### Table of work function and maximum atomic spin moment for films that contain aluminium

The table lists work function and maximum atomic spin moment for 8 films that contain aluminium. All values were calculated with PBE in VASP. The structures were relaxed with PBEsol before these calculations.

```
crystal	crystal structure	film	work function (eV)	max. spin moment of an atom (μB)
Ti2ZnAl(110)	–	9 Å, Al at the surface	4.58	0.413
Al2CoCu(110)	P4/mmm	4.0 Å	4.66	0.623
AlCo(10-10)	R-3m	6.2 Å	4.28	1.042
AlCo2Cu3(11-20)	–	7 Å, Al at the surface	4.25	1.382
MnAlGe(001)	P4/nmm	5.8 Å	4.66	2.161
AlFe3(111)	Cu3Au type	4.2 Å	4.81	2.423
AlFeCo2(110)	Heusler	8.0 Å	4.73	2.719
AlFeCoNi(110)	P4mm	8.1 Å	4.67	2.861
```

In general, the larger the maximum atomic spin moment, the larger the work function. AlCo2Cu3(11-20) and Ti2ZnAl(110) go against this. The maximum atomic spin moment of AlCo2Cu3(11-20) is larger, 1.382 μB against 0.413 μB. Yet its work function is smaller, 4.25 eV against 4.58 eV. AlFeCoNi(110) and AlFe3(111) break the tendency too. AlFeCoNi(110) has the larger maximum atomic spin moment, 2.861 μB against 2.423 μB. Yet its work function is smaller: 4.67 eV against 4.81 eV. The 3 crystals that contain iron have a mean work function of 4.74 eV. The rest average 4.49 eV.